The data cover 6 crystals of space group Cc. Their band gap, density and mean nearest-neighbour distance were computed in SIESTA 5.4.2 at the optB88-vdW level. Unlike the other columns, the mean atomic mass is fixed by the formula.

```
crystal   band gap (eV)  mean atomic mass (u)  density (g/cm³)  mean nearest-neighbour distance (Å)
SiS2               2.45                    31              2.2                                 2.17
SiSe2              1.80                    62              3.7                                 2.33
WMoS4              0.95                    68              6.1                                 2.43
AgHgAsS3           1.02                    80              5.8                                 2.42
WMoSe4             0.96                    99              7.7                                 2.57
WMoTe4             0.82                   132              8.1                                 2.77
```

Crystals with a larger band gap mostly have a lower density. This is a tendency, and exceptions occur. WMoSe4 and WMoS4 form an exception. The band gap of WMoSe4 is 0.96 eV, against 0.95 eV for WMoS4. The density of WMoSe4 is 7.7 g/cm³, which is higher than the 6.1 g/cm³ of WMoS4. Consider the series WMoS4 0.95 eV, WMoSe4 0.96 eV, WMoTe4 0.82 eV. One element moves down its group, but the band gap shows no steady trend. Split the table by whether the crystals contain molybdenum. The 3 that do have a mean band gap of 0.91 eV. The others average 1.76 eV. The largest band gap in the table belongs to SiS2, at 2.45 eV. The smallest belongs to WMoTe4, at 0.82 eV.